**Computed mean nearest-neighbour distance and formation energy for a set of crystals of four elements**

Here we compare 11 crystals of four elements in terms of their mean nearest-neighbour distance and formation energy. The values were computed with PBEsol, using VASP 6.6.1. The mean atomic mass column needs no calculation, since it is fixed by the formula of each crystal.

| crystal | structure | mean nearest-neighbour distance (Å) | mean atomic mass (u) | formation energy (eV/atom) |
|---|---|---|---|---|
| Zn2AgH3O | P4/mmm | 1.98 | 36.8 | 0.0237 |
| Li2BiSbO6 | P4/m | 2.07 | 44.1 | −1.3598 |
| ZrHfTi2Si8 | Pm | 2.52 | 49.2 | −0.6721 |
| SrLaInO4 | I4mm | 2.17 | 57.9 | −2.5908 |
| Al4GaSb2As3 | R3m | 2.51 | 64.6 | −0.2422 |
| Sc4ZnCdSe8 | C2 | 2.52 | 70.7 | −1.1253 |
| TiTaWN3 | P-62m | 2.05 | 75.8 | −1.2102 |
| CaCd2SbP | P3m1 | 2.78 | 83.5 | −0.4833 |
| Li2YSbTe4 | P2/m | 3.00 | 91.9 | −0.8699 |
| Ag2Au3Pd4Sn3 | P-3m1 | 2.75 | 132.4 | −0.2766 |
| Zn2Cd3Hg5Te10 | P1 | 2.74 | 137.3 | −0.2562 |

No clear connection between the mean atomic mass and the formation energy emerges from these data. Averaged over the 3 crystals that contain oxygen, the formation energy is −1.3090 eV/atom, compared with −0.6420 eV/atom for the remaining ones. The formation energy is highest for Zn2AgH3O (0.0237 eV/atom) and lowest for SrLaInO4 (−2.5908 eV/atom).